For 8 films with (11-20) faces we have calculated the surface energy and mean nearest-neighbour distance with PET-MAD-S 1.6, using UPET, and the results are collected in the following table.

| crystal | crystal structure | film | surface energy (J/m²) | mean nearest-neighbour distance (Å) |
|---|---|---|---|---|
| CdSnTe2(11-20) | R-3m | 4.4 Å | 0.136 | 2.8397 |
| AgAuI2(11-20) | R3m | 4.6 Å | 0.064 | 2.6890 |
| InAlSb2(11-20) | P3m1 | 6.8 Å | 0.500 | 2.6877 |
| Sn2Pb3SeS4(11-20) | R3m | 4.2 Å | 0.162 | 2.6614 |
| CdPbSeS(11-20) | R3m | 8.5 Å | 0.344 | 2.5670 |
| ZnSnAs2(11-20) | P3m1 | 4.2 Å | 0.501 | 2.4595 |
| Al5SbAs3P(11-20) | R3m | 6.0 Å | 0.807 | 2.4280 |
| TaNbN2(11-20) | P-6m2 | 4.4 Å | 2.642 | 2.0504 |

Of the crystals in the table, CdSnTe2(11-20) has the largest mean nearest-neighbour distance, 2.8397 Å, and TaNbN2(11-20) the smallest, 2.0504 Å. The table suggests that the mean nearest-neighbour distance generally runs against the surface energy: crystals whose surface energy is higher mostly have a mean nearest-neighbour distance that is smaller. CdSnTe2(11-20) is one case that doesn't fit. Its surface energy of 0.136 J/m² is higher than the 0.064 J/m² of AgAuI2(11-20). Its mean nearest-neighbour distance of 2.8397 Å is larger than the 2.6890 Å of AgAuI2(11-20).